This page collects the mean nearest-neighbour distance and formation energy of 6 crystals that contain molybdenum, as calculated with HSE06 in the unnamed plane-wave code. Unlike the other columns, the mean atomic mass comes straight from the formula rather than from the calculations.

```
crystal            mean nearest-neighbour distance (Å)  formation energy (eV/atom)  mean atomic mass (u)
InMo3 (P4/mmm)                                   2.720                       0.270                 100.7
NiMo (Pmma)                                      2.565                       0.125                  77.3
WMo3 (Immm)                                      2.719                       0.003                 117.9
Pd3Rh5Mo (Imm2)                                  2.648                      −0.099                 103.3
GaMo2C (P6_3/mmc)                                2.262                      −0.146                  68.4
Ti3MoN4 (P-6m2)                                  2.123                      −1.308                  36.9
```

The mean nearest-neighbour distance is largest for InMo3 and smallest for Ti3MoN4, at 2.720 Å and 2.123 Å respectively. Crystals with a higher formation energy mostly show a larger mean nearest-neighbour distance as well, with some exceptions. One exception is NiMo against WMo3: NiMo has the higher formation energy (0.125 eV/atom against 0.003 eV/atom), yet its mean nearest-neighbour distance is smaller, at 2.565 Å compared with 2.719 Å.